# Calculated shear modulus, elastic constant C13, Poisson's ratio and density for crystals that contain carbon

This table records the shear modulus, elastic constant C13, Poisson's ratio and density obtained for 6 crystals that contain carbon. All values were calculated with r2SCAN in the unnamed code.

| crystal | structure | shear modulus (GPa) | C13 (GPa) | Poisson's ratio | density (g/cm³) |
|---|---|---|---|---|---|
| TaNbC2 | P-4m2 | 84.0 | 174.7 | 0.335 | 8.8 |
| HfTiC2 | I4_1/amd | 186.0 | 120.0 | 0.201 | 9.1 |
| TiMoC | I4_1md | 73.8 | 112.2 | 0.338 | 6.7 |
| Hf3Al2WC2 | P3m1 | 121.4 | 91.9 | 0.201 | 10.7 |
| Hf2SiC | P4/mmm | 105.6 | 60.5 | 0.231 | 10.5 |
| HfTiAsC | P4/mmm | 108.0 | 55.0 | 0.227 | 8.5 |

At 10.7 g/cm³, Hf3Al2WC2 showed the highest density of the table. TiMoC showed the lowest density, at 6.7 g/cm³. Density and Poisson's ratio tended to move in opposite directions: where the density was higher, the Poisson's ratio was mostly lower. TaNbC2 was an exception when compared with HfTiAsC. Its density was higher, 8.8 g/cm³ against 8.5 g/cm³, and yet its Poisson's ratio was higher, 0.335 against 0.227.